Consider the following 9 crystals that contain antimony. Their densities of states at the Fermi level were calculated using the unnamed code at the r2SCAN level, and the results are given in the table. Before these calculations were made, each structure was relaxed using PBEsol. Unlike the other columns, the mean atomic mass needs no calculation beyond the formula itself.

```
crystal             DOS at the Fermi level (states/eV per atom)  mean atomic mass (u)
NiSbO3 (P4mm)                                             0.354                    46
Ba2VSbO6 (Pm)                                             0.169                    54
CrSbO3 (P4mm)                                             0.033                    44
Gd2GaAu2Sb (P-6m2)                                        0.456                   150
CoSbO3 (P4mm)                                             0.090                    46
Sr2Mn2ZnSb3 (I4mm)                                        0.258                    89
VPb2SbO6 (P4/mmm)                                         0.262                    68
InBSbN (P3m1)                                             0.130                    65
In4Sb3I3 (P2/m)                                           0.304                   121
```

Crystals with a higher mean atomic mass tend, on the whole, to have a higher density of states at the Fermi level as well. This does not hold for every pair. Although the mean atomic mass of Sr2Mn2ZnSb3 (89 u) is higher than that of NiSbO3 (46 u), the density of states at the Fermi level of Sr2Mn2ZnSb3 is lower: 0.258 states/eV per atom against 0.354 states/eV per atom.